Using VASP 6.6.1 with PBEsol, the formation energy and maximum zone-centre phonon frequency without LO shift were calculated for 13 crystals of space group Pm-3m, and the results are collected in the table below.

\begin{tabular}{lrr}
\hline
crystal & formation energy (eV/atom) & max. phonon at Γ, no LO shift (cm⁻¹) \\
\hline
Pb3PN & 0.598 & 104.9 \\
Zn3SbAs & 0.429 & 298.6 \\
W3SnC & 0.345 & 679.2 \\
CaGa6 & 0.204 & 370.7 \\
ZnNi3C & -0.099 & 644.4 \\
SiPb3O & -0.106 & 167.4 \\
HfIn3N4 & -0.239 & 470.6 \\
Cr3AlN & -0.395 & 680.6 \\
CeB6 & -0.495 & 1343.5 \\
SnPb3Se4 & -0.505 & 98.2 \\
Y3GaP4 & -1.128 & 304.4 \\
Sr4Te3S & -1.779 & 148.2 \\
Ba3GeO4 & -2.011 & 269.2 \\
\hline
\end{tabular}

The formation energy and the maximum zone-centre phonon frequency without LO shift do not seem to be related in any clear way for these crystals. Pb3PN has the highest formation energy in the table (0.598 eV/atom), while the lowest formation energy belongs to Ba3GeO4 (-2.011 eV/atom).